Here we have 13 point defects in crystals that contain tin, and the table gives their distance to the site's neighbours, substitution energy and change in volume per atom as we calculate them with PBE+D3(BJ) in GPAW.

```
crystal	crystal structure	defect	mean distance to neighbours (Å)	substitution energy (eV)	change in volume (%)
GeSnSe3S	P3m1	Ta-doped, −1.6% biaxial strain in the (0001) plane, cell of 24 atoms	2.53	-1.3	-0.48
Sn3Se2S4	P-3m1	Nb-doped, cell of 36 atoms	2.49	-1.0	-1.07
SnS2	CdI2 type	Al-doped, −1.2% biaxial strain in the (0001) plane, cell of 27 atoms	2.45	-0.5	-3.83
ZrSnSe3S	P3m1	Cl-doped, cell of 24 atoms	2.70	-0.2	-0.14
TaSn2SeS5	P3m1	I-doped, cell of 36 atoms	2.93	0.2	3.05
ZrSnSe2S2	P3m1	Ga-doped, cell of 24 atoms	2.51	0.5	-3.59
MoSnSe2S2	P3m1	Sb-doped, cell of 24 atoms	2.76	0.5	1.98
Sn2SeS3	P3m1	Ga-doped, +1% biaxial strain in the (0001) plane, cell of 24 atoms	2.53	0.7	-3.99
PtSn2S6	P-3m1	As-doped, cell of 36 atoms	2.48	0.9	-0.70
ZrSnS4	P2/m	Te-doped, cell of 24 atoms	2.93	1.1	2.49
ZrSnSeS3	P3m1	Bi-doped, cell of 24 atoms	2.71	1.2	1.43
WSnSeS3	P3m1	As-doped, −1% biaxial strain in the (0001) plane, cell of 24 atoms	2.58	1.3	-1.81
Sn3Se4S2	Cm	Sb-doped, cell of 27 atoms	2.93	1.6	-0.52
```

The table shows a clear tendency. Crystals whose change in volume per atom is larger mostly have a distance to the site's neighbours that is larger too. One exception shows up with As-doped PtSn2S6 and Ga-doped Sn2SeS3: As-doped PtSn2S6 has the larger change in volume per atom (-0.70 % against -3.99 %), and still its distance to the site's neighbours is smaller, 2.48 Å against 2.53 Å. I-doped TaSn2SeS5 has the largest change in volume per atom in the table, 3.05 %, and Ga-doped Sn2SeS3 has the smallest, -3.99 %.